Crystals that contain oxygen: volume per atom and density

For 9 crystals that contain oxygen, volume per atom and density were calculated with PET-OMAD-S using UPET 0.3.1 and are tabulated below. The mean atomic mass column comes from the formula alone.

```
crystal,volume per atom (Å³),mean atomic mass (u),density (g/cm³)
KYSn2O6 (P4/mmm),13.01,46.14,5.9
LaAgO2 (R-3m),18.87,69.69,6.1
Ta3WO8 (C2/m),11.49,71.22,10.3
ZrHf2TiO8 (Immm),11.92,52.01,7.2
TiO2 (fluorite),9.09,26.62,4.9
LaNbO4 (I4_1/a),14.24,49.30,5.8
YZnPO (R-3m),16.00,50.31,5.2
BaZr2PbO6 (P4/mmm),14.41,62.30,7.2
SiGe3O8 (P2),8.83,31.16,5.9
```

Crystals with a higher mean atomic mass mostly have a higher density. Compared with SiGe3O8, YZnPO has the higher mean atomic mass (50.31 u against 31.16 u), yet its density of 5.2 g/cm³ is lower than the 5.9 g/cm³ of SiGe3O8.

The volume per atom of YZnPO is 16.00 Å³, against 8.83 Å³ for SiGe3O8. This is why YZnPO is less dense than SiGe3O8 despite its heavier atoms. The highest density belongs to Ta3WO8, at 10.3 g/cm³. The lowest density belongs to TiO2, at 4.9 g/cm³.

Whether all of these crystals can be made does not follow from the calculations. Some are known only on paper.